**Calculated density, minimum direct gap and lattice parameter a for crystals of space group Pmm2 that contain nitrogen**

This entry lists 6 crystals of space group Pmm2 that contain nitrogen together with their density, minimum direct gap and lattice parameter a, which I obtained from r2SCAN calculations in the unnamed plane-wave code. The mean atomic mass is not a result of the calculations. It follows directly from the formula.

```
crystal,mean atomic mass (u),density (g/cm³),minimum direct gap (eV),a (Å)
Al3InN4,31.5,4.53,2.52,3.183
Al2GaInN4,36.8,5.18,2.21,3.211
Y2Sc3Al2InN8,37.1,5.26,1.09,3.169
Sc3InN4,38.2,4.63,1.85,3.727
Al2In2P3N,48.8,4.06,0.57,3.889
AlIn5N6,57.1,6.48,0.28,3.446
```

I see the lattice parameter a and the mean atomic mass rising together in most cases: a crystal with a larger lattice parameter a usually has a higher mean atomic mass. An exception I find is Al3InN4, whose lattice parameter a (3.183 Å) is larger than that of Y2Sc3Al2InN8 (3.169 Å) while its mean atomic mass (31.5 u) is lower than that of Y2Sc3Al2InN8 (37.1 u). In this set the lattice parameter a is smallest for Y2Sc3Al2InN8 (3.169 Å) and largest for Al2In2P3N (3.889 Å). I cannot tell from these calculations whether every one of these crystals can be made. Some are known only on paper.